### Maximum atomic spin moment and gap between filled and empty levels of point defects in crystals that contain aluminium

This entry collects calculated values of the maximum atomic spin moment and gap between filled and empty levels for 7 point defects in crystals that contain aluminium. All calculations were carried out in GPAW at the HSE06@PBE level. The calculations start from structures that had already been relaxed at the r2SCAN level.

```
crystal,crystal structure,defect,max. spin moment of an atom (μB),gap between filled and empty levels (eV)
AlF3,R-3c,"F vacancy, cell of 31 atoms",0.10,2.43
AlBN2,P3m1,"Si-doped, cell of 36 atoms",0.12,1.51
AlN,wurtzite,6.25% C,0.18,1.41
K2NaAlF6,Fm-3m,"Zn-doped, cell of 40 atoms",0.45,1.38
Al2O3,C2/m,"Al vacancy (4-fold site), cell of 29 atoms",0.47,1.31
LuAl2BiO6,R3,"Sn-doped, cell of 40 atoms",0.27,1.10
ZnAlGaS4,I-4,"Bi-doped, cell of 35 atoms",0.22,0.82
```

The largest gap between filled and empty levels in the table belongs to the F vacancy in AlF3 (2.43 eV), the smallest to Bi-doped ZnAlGaS4 (0.82 eV). The maximum atomic spin moment and the gap between filled and empty levels tend to move in opposite directions: where the maximum atomic spin moment is larger, the gap between filled and empty levels is mostly smaller. One departure from this pattern concerns Zn-doped K2NaAlF6 and Bi-doped ZnAlGaS4. The maximum atomic spin moment of Zn-doped K2NaAlF6 is larger (0.45 μB against 0.22 μB), while its gap between filled and empty levels is larger (1.38 eV against 0.82 eV).